**Crystals that contain palladium compared by mean nearest-neighbour distance, elastic constant C44 and Young's modulus**

The table lists the mean nearest-neighbour distance, elastic constant C44 and Young's modulus of 13 crystals that contain palladium, which we calculate with MACE-MPA-0 in MACE. The mean atomic mass is fixed by the formula and needs no calculation.

| crystal | structure | mean atomic mass (u) | mean nearest-neighbour distance (Å) | C44 (GPa) | Young's modulus (GPa) |
|---|---|---|---|---|---|
| Fe3PdN | Pm-3m | 58 | 2.08 | 73.60 | 182.09 |
| Sc2Al3Pd3 | P-4m2 | 61 | 2.81 | 43.36 | 101.14 |
| Fe2CoNi4Pd | P4/mmm | 64 | 2.51 | 124.89 | 234.51 |
| Ni7Pd | Fm-3m | 65 | 2.54 | 129.11 | 240.27 |
| FeNi9PdPt | P4mm | 74 | 2.53 | 125.07 | 239.48 |
| Ni2Pd | CdI2 type | 75 | 2.51 | 73.08 | 207.82 |
| Sc2InPd | F-43m | 78 | 2.94 | 47.58 | 67.65 |
| MnNi6Pd5 | P4/mmm | 78 | 2.59 | 112.35 | 177.06 |
| FePd | WC type | 81 | 2.69 | 48.23 | 161.50 |
| Pd3Ru3Si2Ge | P-6 | 83 | 2.48 | 107.18 | 166.42 |
| Co3Ag5PdSn3 | P3m1 | 98 | 2.70 | 11.70 | 32.45 |
| HgPd3C | Pm-3m | 106 | 2.26 | 30.77 | 92.66 |
| TaPd5 | F-43m | 119 | 2.73 | 71.41 | 180.63 |

Ni7Pd has the highest elastic constant C44 in the table (129.11 GPa), and Co3Ag5PdSn3 has the lowest elastic constant C44 (11.70 GPa). The data show a broad trend in which the Young's modulus is higher where the elastic constant C44 is higher. Compared with Ni2Pd, MnNi6Pd5 has a higher elastic constant C44 (112.35 GPa against 73.08 GPa) but a lower Young's modulus (177.06 GPa against 207.82 GPa), contrary to the trend.